All values in the table below are results of calculations with BLYP in VASP. They give the Fermi velocity, net spin moment per atom and density of states near the Fermi level of 7 crystals of two elements. The crystal structures had previously been relaxed with PBEsol.

```json
[
  {"crystal": "FeGe", "structure": "zinc blende", "mean Fermi velocity (×10⁵ m/s)": 1.820, "net moment per atom (μB)": 0.8, "DOS within 0.2 eV of the Fermi level (states/eV per atom)": 1.96},
  {"crystal": "FeGe", "structure": "P6_3/mmc", "mean Fermi velocity (×10⁵ m/s)": 2.583, "net moment per atom (μB)": 0.9, "DOS within 0.2 eV of the Fermi level (states/eV per atom)": 1.15},
  {"crystal": "MnZn", "structure": "CsCl type", "mean Fermi velocity (×10⁵ m/s)": 2.954, "net moment per atom (μB)": 1.4, "DOS within 0.2 eV of the Fermi level (states/eV per atom)": 0.56},
  {"crystal": "Co3Rh", "structure": "Cu3Au type", "mean Fermi velocity (×10⁵ m/s)": 3.043, "net moment per atom (μB)": 1.3, "DOS within 0.2 eV of the Fermi level (states/eV per atom)": 1.42},
  {"crystal": "AuIr", "structure": "WC type", "mean Fermi velocity (×10⁵ m/s)": 3.315, "net moment per atom (μB)": 0.2, "DOS within 0.2 eV of the Fermi level (states/eV per atom)": 1.33},
  {"crystal": "CrTe", "structure": "NiAs type", "mean Fermi velocity (×10⁵ m/s)": 3.374, "net moment per atom (μB)": 1.7, "DOS within 0.2 eV of the Fermi level (states/eV per atom)": 0.74},
  {"crystal": "FeNi", "structure": "P4/mmm", "mean Fermi velocity (×10⁵ m/s)": 4.500, "net moment per atom (μB)": 1.6, "DOS within 0.2 eV of the Fermi level (states/eV per atom)": 0.64}
]
```

The density of states near the Fermi level and the net spin moment per atom tend to move in opposite directions across the table. A counterexample is provided by CrTe and MnZn. The density of states near the Fermi level is 0.74 states/eV per atom for CrTe and 0.56 states/eV per atom for MnZn, so that of CrTe is higher. The net spin moment per atom is 1.7 μB for CrTe and 1.4 μB for MnZn, so that of CrTe is larger. The largest net spin moment per atom in the table belongs to CrTe, with 1.7 μB, and the smallest to AuIr, with 0.2 μB.